Using optB88-vdW in VASP 6.6.1, I worked out the mean nearest-neighbour distance, density and density of states near the Fermi level for 8 crystals that contain silicon, and these calculated values make up the table below.

| crystal | structure | mean nearest-neighbour distance (Å) | density (g/cm³) | DOS within 0.2 eV of the Fermi level (states/eV per atom) |
|---|---|---|---|---|
| NiPdSi2 | Pmm2 | 2.381 | 6.9 | 0.30 |
| Ni3Si | Cu3Au type | 2.480 | 7.9 | 0.58 |
| VW2Si3Ge3 | I4mm | 2.618 | 9.1 | 0.32 |
| NiPtSiGe | Pm | 2.387 | 9.9 | 0.37 |
| NbNiSi | half-Heusler | 2.456 | 6.5 | 0.97 |
| ZrSi | Cmmm | 2.735 | 5.4 | 0.45 |
| FeCoSi4 | R-3m | 2.332 | 4.8 | 0.61 |
| TiReSi | P-62m | 2.520 | 10.0 | 0.25 |

TiReSi comes out with the highest density in the table, 10.0 g/cm³, whilst FeCoSi4 has the lowest density, 4.8 g/cm³. There is a general tendency for the density of states near the Fermi level to be lower where the density is higher. NiPtSiGe and NiPdSi2 are a case where the tendency fails, since NiPtSiGe has the higher density (9.9 g/cm³ compared with 6.9 g/cm³) but a density of states near the Fermi level that is higher (0.37 states/eV per atom compared with 0.30 states/eV per atom).